**Gallium vacancies: maximum shift of a host atom, outward shift of the neighbours and defect formation energy**

The maximum shift of a host atom, outward shift of the neighbours and defect formation energy of 11 gallium vacancies were calculated with PET-MAD-S 1.6+D3(BJ) in UPET and are listed below.

```
crystal,crystal structure,defect,max. shift of a host atom (Å),mean outward shift of neighbours (Å),defect formation energy (eV)
GaS,R-3m,"Ga vacancy, +2.4% biaxial strain in the (0001) plane, cell of 63 atoms",1.202,-0.6,0.66
Ga2TeSe,P3m1,"Ga vacancy (site 4 of 8), cell of 47 atoms",1.414,-0.3,1.89
GaSb,zinc blende,"Ga vacancy, cell of 31 atoms",0.325,-0.3,2.26
Ga2In2Se3S,P3m1,"Ga vacancy (site 2 of 2), cell of 31 atoms",1.196,-0.6,2.34
Ga7Sb4As3,Cm,"Ga vacancy (site 4 of 7), cell of 27 atoms",0.335,-0.3,2.43
GaCuSe2,I-42d,"Ga vacancy, cell of 31 atoms",0.183,-0.2,2.54
GaAlSb2,Pm,"Ga vacancy (site 2 of 3), cell of 23 atoms",0.341,-0.2,2.63
Ga4SeS3,P3m1,"Ga vacancy (site 1 of 4), cell of 31 atoms",1.781,-0.6,2.80
ScGa3C3,P6_3/mmc,"Ga vacancy (4-fold site), cell of 55 atoms",0.366,0.1,3.67
Al2Ga2As3P,P-4m2,"Ga vacancy, +0.5% biaxial strain in the (001) plane, cell of 31 atoms",0.182,-0.2,3.91
Sc3AlGa2N6,C2/m,"Ga vacancy, cell of 35 atoms",0.137,0.1,6.37
```

Outward shift of the neighbours and defect formation energy mostly rise together: a larger outward shift of the neighbours usually means a higher defect formation energy. The Ga vacancy in Ga2TeSe and the Ga vacancy in Ga4SeS3 go against this. The Ga vacancy in Ga2TeSe has the larger outward shift of the neighbours (-0.3 Å against -0.6 Å), yet its defect formation energy is lower: 1.89 eV against 2.80 eV. Range of the defect formation energy: from 0.66 eV for the Ga vacancy in GaS to 6.37 eV for the Ga vacancy in Sc3AlGa2N6. The 3 crystals that contain aluminium have a mean defect formation energy of 4.30 eV, the others one of 2.32 eV.

Each defect is neutral, and any atom added or removed is exchanged with its pure element.